**Computed lattice parameter c and mean nearest-neighbour distance for crystals of space group C2**

For 12 crystals of space group C2, the table gives the lattice parameter c and mean nearest-neighbour distance as calculated with vdW-DF-C09 in SIESTA 5.4.2.

```
crystal	c (Å)	mean nearest-neighbour distance (Å)
NiSnP2Se6	6.8250	2.3610
NiGeP2Se6	6.8227	2.3378
TiNiP2Se6	6.8218	2.2925
In2Cu2SeS3	5.5849	2.3605
TiGe4SnO12	5.5774	1.7966
Ga2Cu2SeS3	5.4036	2.3032
Al2Cu2SeS3	5.3655	2.2974
Si2CO6	5.0507	1.5004
MgGe2SnO7	4.9334	1.8361
CdGe2SnO7	4.9003	1.8479
LiFeAs2O7	4.7702	1.7734
LiAlAs2O7	4.6659	1.7557
```

At the extremes of mean nearest-neighbour distance stand NiSnP2Se6 with 2.3610 Å and Si2CO6 with 1.5004 Å. Where the lattice parameter c is larger, the mean nearest-neighbour distance is mostly larger too. The tendency does not hold for TiNiP2Se6 and Ga2Cu2SeS3: the lattice parameter c of TiNiP2Se6 is larger (6.8218 Å against 5.4036 Å), but its mean nearest-neighbour distance, 2.2925 Å, is smaller than that of Ga2Cu2SeS3, 2.3032 Å. The comparison of TiGe4SnO12 with Al2Cu2SeS3 runs counter to the tendency as well: a larger lattice parameter c, 5.5774 Å as opposed to 5.3655 Å, goes with a mean nearest-neighbour distance that is smaller, 1.7966 Å as opposed to 2.2974 Å.